### Point defects in crystals that contain hafnium: maximum shift of a host atom and outward shift of the neighbours

We now look at 13 point defects in crystals that contain hafnium. Their maximum shift of a host atom and outward shift of the neighbours, as given below, come from MACE-MPA-0 calculations carried out in MACE.

```
crystal	crystal structure	defect	max. shift of a host atom (Å)	mean outward shift of neighbours (Å)
HfGe2SnO8	Cmm2	Hf-on-Ge antisite (site 2 of 2), cell of 24 atoms	0.14	0.1
Hf3TiO8	P-43m	O vacancy (3-fold site), cell of 23 atoms	0.20	0.1
MgHfO3	R3c	O vacancy, cell of 39 atoms	0.11	0.1
ZrHfSi2O8	I-4m2	Zr-on-Si antisite (site 1 of 2), cell of 36 atoms	0.46	0.2
Zr2Hf2NbN5	R3m	N vacancy (next to 3 Nb and 3 Zr), cell of 39 atoms	0.14	-0.1
Hf2Te3S3	–	Te-on-S antisite (site 3 of 3), sheet, cell of 32 atoms	0.51	0.2
Hf2Ni2Si3	Cmcm	Si vacancy (6-fold site), cell of 27 atoms	0.10	0.0
Zr3Hf3N4O6	Cm	O vacancy (site 2 of 6), cell of 31 atoms	0.22	0.2
Ba3HfNb2O9	P4/mmm	Ba vacancy (site 2 of 2), cell of 29 atoms	0.05	0.0
HfSn3C4	P-43m	Sn vacancy, cell of 31 atoms	0.43	0.4
HfTi5N6	P2/m	N vacancy (site 3 of 4), cell of 23 atoms	0.08	0.1
Ba3HfPb2O9	P4/mmm	Pb vacancy, cell of 29 atoms	0.22	0.1
ZrHfN2F2	P-4m2	Hf vacancy, cell of 23 atoms	0.44	0.1
```

The Te-on-S antisite in Hf2Te3S3 has the largest maximum shift of a host atom of the table, 0.51 Å. At the other end is the Ba vacancy in Ba3HfNb2O9, with 0.05 Å. There is a general tendency for the outward shift of the neighbours to be larger in crystals whose maximum shift of a host atom is larger. Compare the N vacancy in Zr2Hf2NbN5 with the N vacancy in HfTi5N6. Although the maximum shift of a host atom of the N vacancy in Zr2Hf2NbN5 (0.14 Å) is larger than that of the N vacancy in HfTi5N6 (0.08 Å), the outward shift of the neighbours of the N vacancy in Zr2Hf2NbN5 (−0.1 Å) is smaller than that of the N vacancy in HfTi5N6 (0.1 Å).